### Calculated change in volume per atom, distance to the site's neighbours and density of states near the Fermi level for point defects in crystals that contain platinum

This table holds calculated change in volume per atom, distance to the site's neighbours and density of states near the Fermi level for 7 point defects in crystals that contain platinum. The method was rev-vdW-DF2, and the program VASP.

| crystal | crystal structure | defect | change in volume (%) | mean distance to neighbours (Å) | DOS within 0.4 eV of the Fermi level (states/eV per atom) |
|---|---|---|---|---|---|
| PtPBr | P3m1 | C-doped, cell of 27 atoms | -4.6 | 1.98 | 0.32 |
| Pt3Te2Se2S2 | P3m1 | N-doped, cell of 36 atoms | -1.6 | 2.22 | 0.32 |
| Pt3Se5S | P3m1 | Cr-doped, cell of 36 atoms | -0.1 | 2.49 | 0.22 |
| Pt4Se7S | Pm | 14.3% As | -2.1 | 2.53 | 0.24 |
| Pt2TeSeS2 | P3m1 | Cl-doped, cell of 24 atoms | 0.1 | 2.57 | 0.33 |
| PtTe | R-3m | Sb-doped, cell of 28 atoms | -0.4 | 2.62 | 0.47 |
| Pt2TeSe3 | P3m1 | 16.7% I | 4.6 | 2.80 | 0.42 |

Among these crystals the density of states near the Fermi level is highest for Sb-doped PtTe (0.47 states/eV per atom) and lowest for Cr-doped Pt3Se5S (0.22 states/eV per atom). A higher density of states near the Fermi level mostly goes together with a larger distance to the site's neighbours in this table. Compared with Cr-doped Pt3Se5S, C-doped PtPBr has a higher density of states near the Fermi level, 0.32 states/eV per atom against 0.22 states/eV per atom. Its distance to the site's neighbours, however, is smaller: 1.98 Å against 2.49 Å. For the 4 entries that contain sulfur, the mean density of states near the Fermi level comes to 0.28 states/eV per atom. The rest of the table averages 0.40 states/eV per atom.